## Computed Poisson's ratio, elastic constant C44, Young's modulus and elastic constant C11 of crystals that contain caesium

Listed here are 10 crystals that contain caesium together with their Poisson's ratio, elastic constant C44, Young's modulus and elastic constant C11, each obtained from an LDA calculation in GPAW.

\begin{tabular}{lrrrrr}
\hline
crystal & structure & Poisson's ratio & C44 (GPa) & Young's modulus (GPa) & C11 (GPa) \\
\hline
CsPbI3 & cubic perovskite & 0.32 & 4 & 22.1 & 51.10 \\
CsPbBr3 & cubic perovskite & 0.33 & 4 & 25.4 & 61.90 \\
CsRbMgSe2 & P-4m2 & 0.33 & 11 & 28.9 & 37.99 \\
CsPbCl3 & cubic perovskite & 0.34 & 4 & 29.0 & 71.35 \\
CsLiSe & P4/nmm & 0.26 & 12 & 36.5 & 46.31 \\
CsCaCl3 & cubic perovskite & 0.28 & 11 & 43.7 & 75.62 \\
Cs2NaBiF6 & Fm-3m & 0.29 & 18 & 56.6 & 85.37 \\
CsMg4As2P & P4/mmm & 0.22 & 15 & 56.7 & 89.15 \\
Cs2NaFeF6 & Fm-3m & 0.29 & 28 & 68.0 & 85.06 \\
CsSbO3 & cubic perovskite & 0.22 & 105 & 240.0 & 260.28 \\
\hline
\end{tabular}

Going down the group, the Poisson's ratio falls without interruption, as the series CsPbCl3 0.34, CsPbBr3 0.33, CsPbI3 0.32 shows. On the whole, the elastic constant C44 runs against the Poisson's ratio. Where the Poisson's ratio is higher, the elastic constant C44 is usually lower. Not every pair follows it, however. For Cs2NaFeF6 the Poisson's ratio is 0.29 and for CsLiSe it is 0.26, so Cs2NaFeF6 has the higher Poisson's ratio, but its elastic constant C44 of 28 GPa is higher than the 12 GPa found for CsLiSe. Averaged over the 3 crystals that contain lead, the Poisson's ratio is 0.33, against 0.27 for the rest.